Below are surface energy and mean nearest-neighbour distance for 14 films with (010) faces. These are calculated values, obtained with PET-OMat-S in UPET.

| crystal | crystal structure | film | surface energy (J/m²) | mean nearest-neighbour distance (Å) |
|---|---|---|---|---|
| SnPb2TeSe2(010) | Immm | 6.5 Å | 0.5 | 3.053 |
| GaInAsP(010) | Pmc2_1 | 14.3 Å | 0.5 | 2.479 |
| Al2GaAs3(010) | Imm2 | 12.1 Å | 0.7 | 2.465 |
| NiGe(010) | Pnma | 7.0 Å | 1.4 | 2.345 |
| Cu4Pd(010) | I4/m | 7.3 Å | 1.6 | 2.550 |
| MgGeN2(010) | Pna2_1 | 16.6 Å | 1.6 | 1.907 |
| WMoSi2Ge2(010) | Amm2 | 7.0 Å | 1.7 | 2.591 |
| WP2(010) | C2/m | 4.7 Å | 1.7 | 2.387 |
| TaNbP4(010) | Cm | 4.9 Å | 1.7 | 2.387 |
| TiNbAl6(010) | C2/m | 5.7 Å | 1.8 | 2.690 |
| ZrHfNiP(010) | P2_1/m | 7.2 Å | 2.0 | 2.452 |
| NbW2MoSi8(010) | Cmmm | 4.0 Å | 2.2 | 2.521 |
| CoReP(010) | Pnma | 5.7 Å | 2.2 | 2.271 |
| TaWMo3(010) | Cm | 6.7 Å | 2.9 | 2.670 |

The mean nearest-neighbour distance does not follow the surface energy in any clear way in these data. The mean nearest-neighbour distance ranges from 1.907 Å for MgGeN2(010) to 3.053 Å for SnPb2TeSe2(010).